The 11 crystals that contain cadmium in the table are listed with their density and volume per atom. These were obtained from calculations with PBEsol in CP2K 2026.2. The mean atomic mass comes from the formula alone, not from the calculations.

| crystal | structure | density (g/cm³) | mean atomic mass (u) | volume per atom (Å³) |
|---|---|---|---|---|
| Cd2Ni3Pd3N2 | P4mm | 9.73 | 75 | 12.77 |
| CdHg2Te3 | C222 | 7.01 | 149 | 35.40 |
| Ba2CdHgTe4 | Pmn2_1 | 6.17 | 137 | 36.92 |
| Zn2CdO3 | P3m1 | 6.07 | 49 | 13.28 |
| Ca2CdPd2 | Immm | 6.03 | 81 | 22.33 |
| CdTe | wurtzite | 5.71 | 120 | 34.90 |
| NaCdCuTe2 | P-4m2 | 5.40 | 91 | 27.95 |
| Cd2TeS | P3m1 | 5.36 | 96 | 29.79 |
| Sc2CdO4 | R3m | 4.74 | 38 | 13.33 |
| KCdAs | P4/nmm | 4.62 | 75 | 27.12 |
| MgZn2CdS4 | P3m1 | 3.78 | 49 | 21.71 |

The volume per atom and the mean atomic mass tend to rise together. An exception: Sc2CdO4, with a larger volume per atom than Cd2Ni3Pd3N2 (13.33 Å³ against 12.77 Å³), has a mean atomic mass of 38 u, which is lower than the 75 u of Cd2Ni3Pd3N2. Averaged over the 5 crystals that contain tellurium, the volume per atom is 32.99 Å³. Averaged over the others, it is 18.42 Å³.